Table of defect formation energy and gap between filled and empty levels for point defects in crystals that contain sulfur

The table below lists the defect formation energy and gap between filled and empty levels of 9 point defects in crystals that contain sulfur. All values were calculated with PBE+D3(BJ) in GPAW 26.7.0.

| crystal | crystal structure | defect | defect formation energy (eV) | gap between filled and empty levels (eV) |
|---|---|---|---|---|
| GaS | P6_3/mmc | Ga vacancy, cell of 31 atoms | 3.569 | 0.00 |
| W4Se5S3 | Cm | S-on-W antisite (site 4 of 4), cell of 24 atoms | 4.956 | 0.00 |
| W2TeS3 | P3m1 | Te interstitial, cell of 25 atoms | 4.855 | 0.00 |
| PtSeS | P3m1 | H interstitial, cell of 25 atoms | 0.672 | 0.00 |
| W2Mo2SeS7 | Pm | S vacancy (site 3 of 7), cell of 23 atoms | 3.451 | 0.07 |
| WMoS4 | R3m | S vacancy (site 4 of 4), cell of 23 atoms | 3.328 | 0.09 |
| BiSbTe2S | R3m | Te interstitial, cell of 36 atoms | 2.280 | 0.14 |
| HfPtSe3S | Pm | S-on-Pt antisite, cell of 24 atoms | 1.952 | 0.17 |
| Ga4SeS3 | Imm2 | S-on-Se antisite, cell of 32 atoms | −0.366 | 1.36 |

When the crystals were compared, those with a higher defect formation energy mostly had a smaller gap between filled and empty levels. This did not hold for the S vacancy in WMoS4 and the H interstitial in PtSeS. The defect formation energy of the S vacancy in WMoS4 was higher, 3.328 eV against 0.672 eV, yet its gap between filled and empty levels was larger, 0.09 eV against 0.00 eV.